**Computed elastic constant C12 and volume per atom, crystals of two elements**

Here we list 9 crystals of two elements together with their elastic constant C12 and volume per atom. The values are results of r2SCAN+rVV10 calculations that we run in the unnamed plane-wave code.

| crystal | structure | C12 (GPa) | volume per atom (Å³) |
|---|---|---|---|
| Te2C | Pa-3 | 7 | 35.265 |
| InGe | zinc blende | 50 | 28.620 |
| MnCl2 | R-3m | 22 | 22.503 |
| PtGe | zinc blende | 120 | 21.308 |
| SiGe | zinc blende | 54 | 21.161 |
| HfIr3 | Cu3Au type | 234 | 15.170 |
| ZrC | rock salt | 109 | 13.007 |
| FeCo3 | Cu3Au type | 192 | 10.945 |
| WB2 | P6_3/mmc | 155 | 9.094 |

The table places Te2C at one end of the volume per atom range, with 35.265 Å³, and WB2 at the other, with 9.094 Å³. Crystals with a higher elastic constant C12 mostly have a smaller volume per atom. One departure is seen for HfIr3, whose elastic constant C12 of 234 GPa is higher than the 155 GPa of WB2, while its volume per atom of 15.170 Å³ is larger than the 9.094 Å³ of WB2.